The entries in the table are the distance to the site's neighbours and change in volume per atom of 7 arsenic-doped crystals, computed with PBE+D3(BJ) in VASP.

\begin{tabular}{lrrrr}
\hline
crystal & crystal structure & defect & mean distance to neighbours (Å) & change in volume (\%) \\
\hline
SnSe2 & CdI2 type & As-doped, cell of 27 atoms & 2.75 & -2.5 \\
BiSb3Te3Se3 & P1 & As-doped, cell of 30 atoms & 2.88 & -1.0 \\
HfSeS & P3m1 & As-doped, cell of 27 atoms & 2.65 & -0.9 \\
TiSn2Se6 & P-3m1 & As-doped, cell of 36 atoms & 2.72 & -0.5 \\
PtSe2 & CdI2 type & As-doped, cell of 27 atoms & 2.53 & -0.5 \\
TaS2 & R-3m & As-doped, cell of 24 atoms & 2.60 & 0.3 \\
InS & R3m & As-doped, cell of 28 atoms & 2.60 & 0.4 \\
\hline
\end{tabular}

There is a general tendency in the table for the change in volume per atom to be smaller when the distance to the site's neighbours is larger. The trend does not hold for As-doped TaS2 and As-doped PtSe2. With 2.60 Å, As-doped TaS2 has the larger distance to the site's neighbours (against 2.53 Å for As-doped PtSe2), but its change in volume per atom is larger: 0.3 % against -0.5 %. If we separate the 3 crystals that contain sulfur from the others, their mean change in volume per atom is -0.1 % against -1.1 %. Of the crystals listed, As-doped InS has the largest change in volume per atom, 0.4 %, and As-doped SnSe2 the smallest, -2.5 %.